The table below lists the calculated defect formation energy and gap between filled and empty levels of 14 point defects in crystals that contain tellurium. All values were obtained with PBE in SIESTA 5.4.2.

| crystal | crystal structure | defect | defect formation energy (eV) | gap between filled and empty levels (eV) |
|---|---|---|---|---|
| Bi2Sb2Te3Se3 | – | Se vacancy (next to 3 Bi and 3 Sb), sheet, cell of 19 atoms | 2.10 | 0.54 |
| GaGeTe | – | Ge-on-Te antisite, sheet, cell of 24 atoms | 1.75 | 0.37 |
| GeSb4Te7 | P-3m1 | Te vacancy (site 3 of 4), cell of 35 atoms | 1.52 | 0.10 |
| CdPbTeSe | R3m | Te-on-Se antisite, −0.5% biaxial strain in the (0001) plane, cell of 28 atoms | 0.52 | 0.10 |
| MoTeS | – | Mo vacancy, sheet, cell of 35 atoms | 4.33 | 0.09 |
| GeSnSb4Te8 | P1 | Sb interstitial, cell of 29 atoms | -0.13 | 0.00 |
| Zn2TeSe | P3m1 | Zn vacancy (next to 4 Se), cell of 31 atoms | 2.45 | 0.00 |
| GeSb2Te4 | – | Sb vacancy (site 1 of 2), sheet, cell of 27 atoms | 1.01 | 0.00 |
| Ge2TeS | Cm | Te interstitial, cell of 37 atoms | 2.29 | 0.00 |
| MgCu2SnTe4 | I-4 | Cu vacancy (site 1 of 2), cell of 31 atoms | 0.14 | 0.00 |
| ScBi2SbTe4Se2 | – | Te vacancy (next to 3 Bi, 2 Sb and 1 Sc), sheet, cell of 19 atoms | 2.00 | 0.00 |
| BaAl4PbTe8 | P422 | Al vacancy (site 1 of 2), cell of 27 atoms | 3.44 | 0.00 |
| Ge4SnTe4S | Cm | Ge vacancy (next to 3 Te), cell of 29 atoms | 0.69 | 0.00 |
| MgCd4Te4S | Cm | Cd vacancy (site 4 of 4), cell of 29 atoms | 2.66 | 0.00 |

No clear connection between the gap between filled and empty levels and the defect formation energy can be seen in these data. The 3 crystals that contain tin have a mean defect formation energy of 0.23 eV, the others one of 2.19 eV.